A table of distance to the site's neighbours, change in volume per atom and substitution energy for iodine-doped crystals

In this example, SevenNet 0.13.0 and SevenNet-0+D3(BJ) were used to calculate the distance to the site's neighbours, change in volume per atom and substitution energy for 14 iodine-doped crystals, and the results are collected in the table below.

| crystal | crystal structure | defect | mean distance to neighbours (Å) | change in volume (%) | substitution energy (eV) |
|---|---|---|---|---|---|
| Zn2SeS | P3m1 | I-doped, cell of 32 atoms | 2.6713 | 1.690 | 0.4 |
| W2Se3S | P-6m2 | I-doped, cell of 36 atoms | 2.7575 | 1.439 | 0.8 |
| Zn3CdSe4 | Pmm2 | I-doped, +1.2% biaxial strain in the (100) plane, cell of 32 atoms | 2.7796 | 1.236 | -0.1 |
| GaInTeSe | P3m1 | I-doped, cell of 32 atoms | 2.7952 | -0.037 | -0.6 |
| GaInSe2 | R3m | I-doped, +2% biaxial strain in the (0001) plane, cell of 28 atoms | 2.8289 | 1.006 | -0.1 |
| ZrHf3Se5S3 | Cm | I-doped, cell of 24 atoms | 2.9028 | 2.425 | 0.0 |
| HfSe2 | CdI2 type | I-doped, cell of 27 atoms | 2.9151 | 2.154 | 0.1 |
| InSe | P6_3/mmc | I-doped, cell of 32 atoms | 2.9611 | 1.168 | -0.1 |
| Sn2SeS3 | Pmc2_1 | I-doped, cell of 24 atoms | 2.9987 | 3.893 | -0.4 |
| Sb4Te3Se3 | P-1 | I-doped, cell of 30 atoms | 3.1304 | 1.345 | -0.6 |
| MnBi2Te2Se2 | Cm | I-doped, cell of 28 atoms | 3.1346 | 1.787 | -0.2 |
| Bi3Sb3Te5Se4 | Cm | I-doped, cell of 30 atoms | 3.2900 | 1.997 | -0.2 |
| BaCd2TeC | P3m1 | I-doped, cell of 30 atoms | 3.3756 | 0.644 | -0.5 |
| RbBr | rock salt | I-doped, cell of 32 atoms | 3.5467 | 0.850 | 0.5 |

Among these crystals, I-doped Sn2SeS3 has the largest change in volume per atom (3.893 %). The smallest value, -0.037 %, is found for I-doped GaInTeSe. Within this table, knowing the substitution energy of a crystal does not help to predict its change in volume per atom in any clear way. Of the crystals listed, 4 contain sulfur. Their mean change in volume per atom is 2.362 %, while the others have a mean of 1.215 %.

Here every defect is neutral, and the energies assume that atoms are exchanged with the pure elements.